Computed mean nearest-neighbour distance, density and maximum zone-centre phonon frequency without LO shift for crystals of three elements

Below are the calculated mean nearest-neighbour distance, density and maximum zone-centre phonon frequency without LO shift of 14 crystals of three elements. All values come from PET-OMat-S+D3(BJ) calculations in UPET 0.3.1.

```
crystal   structure  mean nearest-neighbour distance (Å)  density (g/cm³)  max. phonon at Γ, no LO shift (cm⁻¹)
InB5N6        P-62m                                 1.52            3.547                               1531.85
In5BN6         P31m                                 1.91            6.829                                785.74
AlGa2N3       P-3m1                                 2.07            6.360                                697.98
GaAgO2         R-3m                                 2.03            7.141                                637.83
Zn2CdO3      Cmc2_1                                 2.02            5.989                                517.93
Al6Se5S          Cm                                 2.42            3.397                                461.09
TaSbCl8        Cmmm                                 2.39            3.571                                377.35
TiSn2S6       P-3m1                                 2.53            4.127                                371.12
Na2MgSe2       Ibam                                 2.67            3.105                                367.18
Zn2SeS         P3m1                                 2.36            4.769                                331.95
Ga8TeSe7       P3m1                                 2.48            5.104                                295.27
ScCuTe2        P3m1                                 2.62            6.025                                235.57
BiSbTe3         R3m                                 3.06            7.206                                160.68
K5Sr2As3     I4/mmm                                 3.33            2.843                                156.39
```

Crystals with a larger mean nearest-neighbour distance mostly have a lower maximum zone-centre phonon frequency without LO shift. AlGa2N3 does not follow this tendency: its mean nearest-neighbour distance is larger than that of Zn2CdO3 (2.07 Å compared with 2.02 Å), yet its maximum zone-centre phonon frequency without LO shift is higher (697.98 cm⁻¹ compared with 517.93 cm⁻¹).

Of the crystals listed, InB5N6 has the highest maximum zone-centre phonon frequency without LO shift (1531.85 cm⁻¹) and K5Sr2As3 the lowest (156.39 cm⁻¹). Of the crystals in the table, 3 contain nitrogen. Their mean maximum zone-centre phonon frequency without LO shift is 1005.19 cm⁻¹, while the others average 355.67 cm⁻¹.